## Phosphorus-doped crystals: gap between filled and empty levels and maximum atomic spin moment

For 6 phosphorus-doped crystals, I calculated the gap between filled and empty levels and maximum atomic spin moment with PBE0@PBE, using GPAW 26.7.0. The values are collected below. Before these calculations, the structures were relaxed with a different method, r2SCAN.

| crystal | crystal structure | defect | gap between filled and empty levels (eV) | max. spin moment of an atom (μB) |
|---|---|---|---|---|
| SiO2 | C2/c | P-doped, cell of 24 atoms | 3.0 | 0.3 |
| SiGeO4 | C222_1 | P-doped, cell of 24 atoms | 3.4 | 0.3 |
| LiHS | Pmc2_1 | P-doped, cell of 24 atoms | 2.7 | 0.3 |
| Al2O3 | R-3 | P-doped, cell of 40 atoms | 2.7 | 0.3 |
| TaNO | P2_1/c | P-doped, cell of 24 atoms | 1.8 | 0.2 |
| K2SeS2 | Cmc2_1 | P-doped, cell of 30 atoms | 2.2 | 0.2 |

On the whole, the maximum atomic spin moment follows the gap between filled and empty levels: where the gap between filled and empty levels is larger, the maximum atomic spin moment is usually larger too. At the upper end of the gap between filled and empty levels values is P-doped SiGeO4 with 3.4 eV. At the lower end is P-doped TaNO with 1.8 eV.